Listed here are 8 crystals of four elements with their maximum zone-centre phonon frequency without LO shift and minimum optical phonon frequency. I obtained every value from PET-OMat-S+D3(BJ) calculations run in UPET 0.3.1.

| crystal | max. phonon at Γ, no LO shift (cm⁻¹) | min. optical phonon at Γ (cm⁻¹) |
|---|---|---|
| ZrSnSe2S2 (P-3m1) | 338.34 | 31.4 |
| B4Sb2AsP (I-42m) | 710.39 | 165.5 |
| ScZnCuSe3 (Cm) | 293.81 | 33.5 |
| Al2Ga4Sb3As3 (P3m1) | 331.08 | 29.4 |
| Ga4In2Sb3As3 (P3m1) | 252.80 | 25.9 |
| GaBiTe2Se (R3m) | 166.89 | 27.1 |
| AlInBN3 (P2_1) | 897.99 | 141.4 |
| ZrTi2VO8 (Cm) | 847.64 | 84.2 |

B4Sb2AsP has the highest minimum optical phonon frequency in the table, at 165.5 cm⁻¹, and Ga4In2Sb3As3 the lowest, at 25.9 cm⁻¹. As a rule, a higher minimum optical phonon frequency goes with a higher maximum zone-centre phonon frequency without LO shift in this table, with some exceptions. The tendency does not hold for B4Sb2AsP and AlInBN3. Although B4Sb2AsP has the higher minimum optical phonon frequency, 165.5 cm⁻¹ compared with 141.4 cm⁻¹, its maximum zone-centre phonon frequency without LO shift of 710.39 cm⁻¹ is lower than the 897.99 cm⁻¹ of AlInBN3. Among the 3 entries that contain gallium, the minimum optical phonon frequency averages 27.5 cm⁻¹. The remaining crystals average 91.2 cm⁻¹. Whether all of these crystals can be made is not something these calculations show. Some of them exist only on paper.